Tellurium vacancies: outward shift of the neighbours, gap between filled and empty levels and defect formation energy

For 13 tellurium vacancies, the table gives the outward shift of the neighbours, gap between filled and empty levels and defect formation energy that VASP yields at the rev-vdW-DF2 level.

| crystal | crystal structure | defect | mean outward shift of neighbours (Å) | gap between filled and empty levels (eV) | defect formation energy (eV) |
|---|---|---|---|---|---|
| GeSb2Te4 | R3m | Te vacancy (next to 3 Ge), cell of 27 atoms | 0.075 | 0.000 | 2.1 |
| WMoTe3S | P3m1 | Te vacancy (site 3 of 3), cell of 23 atoms | -0.019 | 0.000 | 2.6 |
| Mo2Te3Se | P-3m1 | Te vacancy (site 2 of 3), cell of 35 atoms | 0.110 | 0.000 | 2.6 |
| MoTeSe | P-3m1 | Te vacancy, cell of 23 atoms | -0.060 | 0.000 | 2.5 |
| Mo4Te6SeS | Pm | Te vacancy (site 3 of 6), cell of 23 atoms | -0.041 | 0.000 | 2.6 |
| Mo4Te7Se | Pm | Te vacancy (site 6 of 7), cell of 23 atoms | -0.071 | 0.034 | 2.9 |
| Ge2TeSe | R3m | Te vacancy, cell of 27 atoms | -0.154 | 0.118 | 2.4 |
| WMoTeS3 | P3m1 | Te vacancy, cell of 23 atoms | -0.069 | 0.125 | 1.5 |
| WMoTe2Se2 | P3m1 | Te vacancy (site 3 of 4), cell of 35 atoms | -0.213 | 0.131 | 2.1 |
| Mo2TeS3 | P3m1 | Te vacancy, cell of 23 atoms | -0.068 | 0.131 | 1.5 |
| WMo3Te8 | Pmm2 | Te vacancy (site 3 of 4), cell of 23 atoms | -0.082 | 0.139 | 2.9 |
| W4Te7Se | Pm | Te vacancy (site 6 of 7), cell of 23 atoms | -0.142 | 0.317 | 2.7 |
| W2TeSe3 | C2/m | Te vacancy, cell of 23 atoms | -0.113 | 0.454 | 2.4 |

The table places the Te vacancy in Mo2Te3Se at the top in outward shift of the neighbours, with 0.110 Å, and the Te vacancy in WMoTe2Se2 at the bottom, with -0.213 Å. A larger outward shift of the neighbours tends to go with a smaller gap between filled and empty levels in this set. An exception is the Te vacancy in WMo3Te8, whose outward shift of the neighbours of -0.082 Å is larger than that of the Te vacancy in Ge2TeSe (-0.154 Å), while its gap between filled and empty levels, 0.139 eV, is larger than that of the Te vacancy in Ge2TeSe, 0.118 eV. The 6 crystals that contain tungsten have a mean outward shift of the neighbours of -0.106 Å, the others one of -0.030 Å.